This table collects calculated distance to the site's neighbours, substitution energy and change in volume per atom for 9 aluminium-doped crystals. The method throughout is PET-MAD-S 1.6, and the program is UPET 0.3.1.

```
crystal     crystal structure                      defect  mean distance to neighbours (Å)  substitution energy (eV)  change in volume (%)
SiGeO4                   Cmmm  Al-doped, cell of 48 atoms                           1.8790                     0.580                   1.1
SiGe              zinc blende  Al-doped, cell of 32 atoms                           2.4438                     0.067                   0.7
Pd2Si                   P-62m  Al-doped, cell of 27 atoms                           2.5199                    -0.197                   0.5
Ni3IrSi3Ge                 Pm  Al-doped, cell of 32 atoms                           2.5381                    -0.166                   0.4
Si4GeC3                  Pmm2  Al-doped, cell of 32 atoms                           2.0020                    -0.920                   0.3
NiPt3Si4                   Pm  Al-doped, cell of 32 atoms                           2.5248                    -0.699                   0.2
MgO                  wurtzite  Al-doped, cell of 36 atoms                           1.8040                     0.054                  -0.5
Mg2CdAsP                 P3m1  Al-doped, cell of 30 atoms                           2.4659                    -0.582                  -0.8
SiSnC                    P3m1  Al-doped, cell of 24 atoms                           2.0871                    -1.209                  -2.0
```

As a rule, crystals with a higher substitution energy also have a larger change in volume per atom, though the tendency is not strict. One exception is Al-doped MgO. Its substitution energy is higher than that of Al-doped Pd2Si (0.054 eV against -0.197 eV), yet its change in volume per atom is smaller (-0.5 % against 0.5 %). The largest change in volume per atom in the table belongs to Al-doped SiGeO4 (1.1 %). The smallest change in volume per atom belongs to Al-doped SiSnC (-2.0 %). The defects are neutral, and their energies are for atoms exchanged with the pure elements.